### Ionisation energy and band gap of films that contain gallium, calculated values

Below are 9 films that contain gallium with their ionisation energy and band gap. The values were calculated with r2SCAN, using GPAW 26.7.0. The geometries come from a prior relaxation with PBEsol.

```
crystal,crystal structure,film,ionisation energy (eV),band gap (eV)
GaCuSe2(110),I-42d,9.9 Å,5.335,1.3
GaAlAs2(11-20),R3m,6.0 Å,5.438,0.5
AlGa2As3(010),Imm2,6.0 Å,5.486,0.5
Ga2InP3(010),Imm2,17.7 Å,5.530,1.1
NaLiGa2Te4(100),I-4,13.5 Å,5.543,1.8
Ga2InAs2P(11-20),P3m1,4.0 Å,5.577,2.0
GaN(10-10),wurtzite,11.0 Å,5.952,2.1
AlGaS3(100),C2/m,7.6 Å,6.528,1.2
Ga2O3(100),C2/m,11.9 Å,7.410,2.9
```

The mean band gap is 0.7 eV for the 3 crystals that contain aluminium and 1.9 eV for the remainder. On the whole, the ionisation energy is higher where the band gap is larger. Not every pair follows the tendency. GaCuSe2(110) has a larger band gap than AlGa2As3(010) (1.3 eV against 0.5 eV), yet its ionisation energy of 5.335 eV is lower than the 5.486 eV of AlGa2As3(010).